### Computed elastic constant C11, elastic constant C44, effective hole mass and shear modulus for a set of crystals of space group R-3m

The table lists 15 crystals of space group R-3m with their elastic constant C11, elastic constant C44, effective hole mass and shear modulus, calculated with PBEsol in the unnamed code.

\begin{tabular}{lrrrr}
\hline
crystal & C11 (GPa) & C44 (GPa) & hole mass (mₑ) & shear modulus (GPa) \\
\hline
GaCuS2 & 103 & 4.65 & 0.60 & 19.64 \\
Sc4InN5 & 417 & 121.06 & 0.39 & 139.51 \\
K4PdPt & 23 & 8.14 & 1.54 & 6.91 \\
Sn2SeS3 & 75 & 24.18 & 0.66 & 25.54 \\
YGaN2 & 320 & 62.28 & 0.67 & 46.29 \\
Si3Ge3N8 & 592 & 184.09 & 0.64 & 209.17 \\
BaHgS2 & 30 & 1.10 & 0.79 & 3.33 \\
Mg8TeSe4S3 & 126 & 45.35 & 0.36 & 44.87 \\
YSc2Al2N5 & 407 & 128.83 & 0.44 & 134.35 \\
Y4InN5 & 331 & 95.87 & 0.45 & 106.73 \\
Na4HgAs2 & 43 & 5.21 & 0.58 & 10.68 \\
Mg8Te3Se4S & 111 & 39.76 & 0.32 & 39.16 \\
HfGe5N8 & 434 & 126.17 & 0.39 & 136.05 \\
Cu3AgO2 & 110 & 6.53 & 0.47 & 11.27 \\
Ca6As3P & 60 & 19.57 & 0.63 & 17.28 \\
\hline
\end{tabular}

A tendency is seen for the shear modulus to be higher in crystals whose elastic constant C11 is higher. Against the tendency, the shear modulus of Cu3AgO2 is lower than that of Sn2SeS3 (11.27 GPa against 25.54 GPa), although Cu3AgO2 has the higher elastic constant C11 (110 GPa against 75 GPa).